This entry recorded the maximum zone-centre phonon frequency without LO shift and bulk modulus of 8 crystals of space group Imm2. All values were calculated at the MACE-MPA-0 level with MACE 0.3.16.

```
crystal,"max. phonon at Γ, no LO shift (cm⁻¹)",bulk modulus (GPa)
Zr2InMo2Te8,201.69,42
MnCrTe2,178.97,48
Al3SbAsP,374.40,74
Ga5P3N2,450.46,80
In2WB2,587.32,108
YHfFe2Co2,261.76,125
Si4GeSnC4,731.99,149
ZrHf3N4,594.29,260
```

A higher bulk modulus mostly went together with a higher maximum zone-centre phonon frequency without LO shift. Compared with Ga5P3N2, YHfFe2Co2 had a higher bulk modulus, 125 GPa against 80 GPa, but a lower maximum zone-centre phonon frequency without LO shift, 261.76 cm⁻¹ against 450.46 cm⁻¹, contrary to the tendency. Si4GeSnC4 showed the highest maximum zone-centre phonon frequency without LO shift in the table (731.99 cm⁻¹), while the lowest maximum zone-centre phonon frequency without LO shift, 178.97 cm⁻¹, was found for MnCrTe2.

Some of these crystals exist only on paper, and calculations of this kind did not show whether all of them can be made.